Logged here are 11 films with (11-20) faces that contain nitrogen with their surface energy and work function, computed at the PBEsol level using GPAW 26.7.0.

| crystal | crystal structure | film | surface energy (J/m²) | work function (eV) |
|---|---|---|---|---|
| TiWN2(11-20) | P-6m2 | 7.1 Å | 3.18 | 4.325 |
| ScInN2(11-20) | R-3m | 4.9 Å | 2.37 | 3.997 |
| NbMoN2(11-20) | P-6m2 | 8.8 Å | 1.97 | 4.177 |
| HfVN2(11-20) | P-6m2 | 5.3 Å | 1.54 | 2.887 |
| ZrNbN2(11-20) | P-6m2 | 4.6 Å | 2.68 | 3.691 |
| HfWCN(11-20) | P3m1 | 7.4 Å | 3.06 | 4.235 |
| ZnSiN2(11-20) | R-3m | 4.2 Å | 2.63 | 4.513 |
| TaN(11-20) | WC type | 10.2 Å | 3.48 | 4.481 |
| HfN(11-20) | wurtzite | 8.6 Å | 1.36 | 3.637 |
| HfWN2(11-20) | P-6m2 | 5.8 Å | 2.72 | 4.140 |
| TaMoN2(11-20) | P3m1 | 7.7 Å | 1.42 | 4.014 |

By and large, the surface energy rises with the work function. Crystals whose work function is larger tend to have a surface energy that is higher. Compare NbMoN2(11-20) and ZrNbN2(11-20). Although NbMoN2(11-20) has the larger work function (4.177 eV, with 3.691 eV for ZrNbN2(11-20)), its surface energy is lower, at 1.97 J/m² against 2.68 J/m².

ScInN2(11-20) and TaMoN2(11-20) have almost the same work function (3.997 eV and 4.014 eV), yet their values of surface energy differ clearly: 2.37 J/m² against 1.42 J/m². Of the crystals listed, ZnSiN2(11-20) has the largest work function, at 4.513 eV, whilst HfVN2(11-20) has the smallest, at 2.887 eV. Splitting the table, the 4 crystals that contain hafnium average 3.725 eV in work function, and the rest average 4.171 eV.